### Crystals of space group Cmcm: transverse speed of sound and Fermi velocity

We calculated the transverse speed of sound and Fermi velocity of 8 crystals of space group Cmcm with PBEsol in Quantum ESPRESSO 7.5, and the table summarizes the results.

```
crystal  transverse speed of sound (km/s)  mean Fermi velocity (×10⁵ m/s)
HfNi                                 1.70                            3.28
HfPt                                 1.91                            4.26
BaSi                                 2.04                            3.37
YGa                                  2.83                            2.98
CaGe                                 3.07                            4.24
HfSi                                 3.09                            5.37
YGe                                  3.12                            4.78
ZrSi                                 4.12                            5.00
```

Crystals with a higher transverse speed of sound mostly have a higher Fermi velocity as well, though this is a tendency and not a strict rule. Compare YGa with HfPt. Although YGa has the higher transverse speed of sound (2.83 km/s versus 1.91 km/s), its Fermi velocity of 2.98 ×10⁵ m/s is lower than the 4.26 ×10⁵ m/s of HfPt. With transverse speeds of sound of 3.07 km/s and 3.09 km/s, CaGe and HfSi are hardly different in this respect. Their Fermi velocities, 4.24 ×10⁵ m/s and 5.37 ×10⁵ m/s, are clearly apart. The Fermi velocity is highest for HfSi (5.37 ×10⁵ m/s) and lowest for YGa (2.98 ×10⁵ m/s).